# Worked example: degree of spin polarisation near the Fermi level, density of states near the Fermi level and net spin moment per atom of crystals of space group P4mm

The table below lists the degree of spin polarisation near the Fermi level, density of states near the Fermi level and net spin moment per atom of 12 crystals of space group P4mm, all calculated with r2SCAN in VASP 6.6.1. The structures were not relaxed with the same method: that step was done earlier with PBEsol.

| crystal | degree of spin polarisation (%) | DOS within 0.2 eV of the Fermi level (states/eV per atom) | net moment per atom (μB) |
|---|---|---|---|
| CdCoIrSi | 14 | 0.30 | 0.2 |
| HfTiAg3 | 1 | 0.38 | 0.1 |
| Al2CoCu | 16 | 0.39 | 0.2 |
| MnFeNiPd | 53 | 0.55 | 2.0 |
| Mn3Fe3Sn2 | 55 | 0.56 | 2.0 |
| Fe3NiPt | 60 | 0.64 | 2.0 |
| CoNiCu3Pt | 44 | 0.70 | 0.4 |
| MnCo2Ni2Pt3 | 55 | 0.83 | 1.3 |
| Co3Ni3Ru2 | 32 | 0.85 | 1.3 |
| FeCo2Ni2Pt3 | 64 | 0.87 | 1.2 |
| Ni3Pd2Pt3 | 51 | 0.94 | 0.5 |
| MnNi3Pt4 | 57 | 0.99 | 1.0 |

Of the crystals in the table, 4 contain iron. Their mean net spin moment per atom is 1.8 μB, compared with 0.6 μB for all the others. If we order the crystals by degree of spin polarisation near the Fermi level, the net spin moment per atom mostly increases along the list as well. Not every pair follows this. Although FeCo2Ni2Pt3 has a higher degree of spin polarisation near the Fermi level than MnFeNiPd (64 % against 53 %), its net spin moment per atom is smaller (1.2 μB against 2.0 μB).